### The Fermi velocity and volume per atom of crystals of two elements

For 9 crystals of two elements, the table gives the Fermi velocity and volume per atom. These are calculated values, obtained with PBEsol in the unnamed plane-wave code.

```
crystal   structure  mean Fermi velocity (×10⁵ m/s)  volume per atom (Å³)
RhPb      NiAs type                            7.40                  20.2
MoSi2      fluorite                            4.29                  16.3
BaSi2        P6/mmm                            5.49                  24.1
TaSi      NiAs type                            5.49                  15.6
Al2Ru     CdI2 type                            5.24                  14.7
InP       NiAs type                            6.98                  20.7
GdPt3    Cu3Au type                            4.16                  17.0
LaNi           Cmcm                            3.96                  21.7
TiTa      CsCl type                            3.68                  16.9
```

In this table, RhPb has the highest Fermi velocity, at 7.40 ×10⁵ m/s, and TiTa the lowest, at 3.68 ×10⁵ m/s. Across the table, the volume per atom does not follow the Fermi velocity in any obvious way.